### Table of formation energy, shear modulus and bulk modulus for crystals of space group I4mm

The table lists 11 crystals of space group I4mm together with their formation energy, shear modulus and bulk modulus, calculated with PET-OMat-S in UPET.

```
crystal       formation energy (eV/atom)  shear modulus (GPa)  bulk modulus (GPa)
Li4ZrTi3                          0.1046                16.63               29.84
LaInRh2Bi                        -0.4402                17.42               79.38
Ce2GaSb4As                       -0.5673                21.25               60.90
BaGa3Cu                          -0.3473                27.49               50.05
BaCuGe3                          -0.3454                28.27               58.40
EuAl3Ga                          -0.3738                32.52               61.28
Li3Be4AgP4                       -0.4705                34.24               70.62
Fe2Co2NiPt3                      -0.0842                60.14              181.33
TiCoRuSi6                        -0.3381                64.92              143.68
Ti2V2Si4As3P                     -0.5327                96.01              139.93
Ti2Nb2VN5                        -1.2724                98.22              271.80
```

With respect to the bulk modulus, the extremes are Ti2Nb2VN5 at 271.80 GPa and Li4ZrTi3 at 29.84 GPa. Crystals with a higher bulk modulus tend to have a higher shear modulus as well. An exception is LaInRh2Bi compared with BaCuGe3. Although LaInRh2Bi has the higher bulk modulus, 79.38 GPa against 58.40 GPa, its shear modulus of 17.42 GPa is lower than the 28.27 GPa of BaCuGe3. A further exception is Fe2Co2NiPt3, whose bulk modulus of 181.33 GPa is higher than the 139.93 GPa of Ti2V2Si4As3P, while its shear modulus of 60.14 GPa is lower than that of Ti2V2Si4As3P (96.01 GPa). The 4 crystals that contain titanium have a mean bulk modulus of 146.31 GPa. For the remaining crystals the mean is 80.28 GPa.